## Calculated net spin moment per atom and density of states near the Fermi level of crystals that contain iron

The table lists the net spin moment per atom and density of states near the Fermi level of 14 crystals that contain iron, calculated with PBE in GPAW 26.7.0.

| crystal | structure | net moment per atom (μB) | DOS within 0.2 eV of the Fermi level (states/eV per atom) |
|---|---|---|---|
| BaFeCO2 | P4/mmm | 0.3 | 0.3 |
| FePbCO2 | P4/mmm | 0.3 | 0.4 |
| FeBiAsS | P4/nmm | 0.5 | 0.5 |
| MnFeNi4Pd2 | P-4m2 | 1.2 | 0.7 |
| SrFeS2N | P4/mmm | 0.3 | 0.8 |
| CsKFe4As4 | Cmmm | 0.3 | 0.8 |
| Fe2Ni3Pt3 | P-4m2 | 1.2 | 0.8 |
| FePt | WC type | 1.6 | 0.9 |
| MnFe2Au | Pmm2 | 2.2 | 0.9 |
| Fe5Ni2 | C2/m | 2.0 | 1.0 |
| Fe2PBr | R3m | 0.8 | 1.1 |
| FePb | P2_13 | 1.2 | 1.1 |
| Fe2Co3Ni | P3m1 | 1.8 | 1.1 |
| Mn3Fe5 | Im-3m | 1.7 | 1.2 |

Crystals with a larger net spin moment per atom mostly have a higher density of states near the Fermi level as well. Counterexample: FePt and Fe2PBr. Net spin moment per atom: 1.6 μB and 0.8 μB. Density of states near the Fermi level: 0.9 states/eV per atom and 1.1 states/eV per atom. So FePt has the larger net spin moment per atom and yet the lower density of states near the Fermi level. Range of the density of states near the Fermi level: from 0.3 states/eV per atom for BaFeCO2 to 1.2 states/eV per atom for Mn3Fe5.